The table lists 7 sheets that contain arsenic with their mean nearest-neighbour distance, layer spacing and minimum direct gap. We calculate all values with LDA in CP2K 2026.2.

```json
[
  {"crystal": "As2Te2S", "form": "2 layers", "mean nearest-neighbour distance (Å)": 2.7256, "layer spacing (Å)": 9.438, "minimum direct gap (eV)": 0.92},
  {"crystal": "Sb2As2Te3Se3", "form": "2 layers", "mean nearest-neighbour distance (Å)": 2.6460, "layer spacing (Å)": 5.898, "minimum direct gap (eV)": 0.19},
  {"crystal": "ZrAsBr", "form": "parallel, As over Br", "mean nearest-neighbour distance (Å)": 2.6534, "layer spacing (Å)": 6.671, "minimum direct gap (eV)": 1.34},
  {"crystal": "TiAsI", "form": "2 layers", "mean nearest-neighbour distance (Å)": 2.5919, "layer spacing (Å)": 6.122, "minimum direct gap (eV)": 0.21},
  {"crystal": "GeAsSe", "form": "2 layers", "mean nearest-neighbour distance (Å)": 2.3743, "layer spacing (Å)": 5.690, "minimum direct gap (eV)": 1.80},
  {"crystal": "BAs", "form": "3 layers", "mean nearest-neighbour distance (Å)": 1.9263, "layer spacing (Å)": 3.660, "minimum direct gap (eV)": 0.69},
  {"crystal": "MoAsF", "form": "2 layers", "mean nearest-neighbour distance (Å)": 2.2799, "layer spacing (Å)": 5.917, "minimum direct gap (eV)": 0.94}
]
```

Crystals with a larger layer spacing mostly have a larger mean nearest-neighbour distance as well. An exception is TiAsI against Sb2As2Te3Se3. Its layer spacing is larger (6.122 Å against 5.898 Å), yet its mean nearest-neighbour distance is smaller (2.5919 Å against 2.6460 Å). BAs shows the smallest layer spacing, 3.660 Å. As2Te2S shows the largest, 9.438 Å.